Calculated change in volume per atom and distance to the site's neighbours for point defects in crystals that contain aluminium

The table below lists the change in volume per atom and distance to the site's neighbours of 19 point defects in crystals that contain aluminium, all calculated with r2SCAN in VASP.

```
crystal	crystal structure	defect	change in volume (%)	mean distance to neighbours (Å)
LaScAl4	Pmma	Ga-doped, cell of 24 atoms	-0.27	2.73
AlGa2InP4	P-42m	Ge-doped, cell of 32 atoms	1.01	2.44
Al2CuAg	Pmm2	25% In	4.31	2.89
Al2CuRh	Pmm2	Ag-doped, cell of 24 atoms	1.93	2.66
Ga3AlN4	P3m1	12.5% C	1.90	2.00
Al4SbAsP2	R3m	S-doped, cell of 32 atoms	-0.33	2.48
VAl3	I4/mmm	11.1% Ta	1.04	2.77
Sc4Al3N7	R-3m	16.7% Zn	1.43	2.20
Al4GaSb5	Imm2	10% Te	0.76	2.76
AlGa5As6	Pm	Sn-doped, cell of 24 atoms	3.42	2.63
AlGaAsP	Pmm2	25% Se	2.11	2.54
Al7Sb3As4	R3m	Ga-doped, cell of 42 atoms	0.01	2.51
Cr2AlC	P6_3/mmc	Zn-doped, cell of 32 atoms	-0.04	2.74
Zr10AlGaSn6	P-31m	5% Hf	-0.22	3.03
AlGa5As2N4	P3m1	O-doped, cell of 36 atoms	1.06	2.12
Al6GaSbP6	R3m	In-doped, cell of 42 atoms	0.82	2.64
AlAgTe2	I-42d	Hg-doped, cell of 32 atoms	1.00	2.82
Al4Sb2AsP	R3m	Ge-doped, cell of 32 atoms	0.55	2.56
AlGaIn3P5	Imm2	20% Se	5.30	2.68
```

The distance to the site's neighbours is largest for Zr10AlGaSn6 with 5% Hf, at 3.03 Å, and smallest for Ga3AlN4 with 12.5% C, at 2.00 Å. Sorting by distance to the site's neighbours tells little about the change in volume per atom here, as the two do not appear to be related. Sn-doped AlGa5As6 and In-doped Al6GaSbP6 are close in distance to the site's neighbours (2.63 Å compared with 2.64 Å) while their change in volume per atom values, 3.42 % and 0.82 %, are well apart. The mean distance to the site's neighbours is 2.11 Å over the 3 crystals that contain nitrogen and 2.68 Å over the others.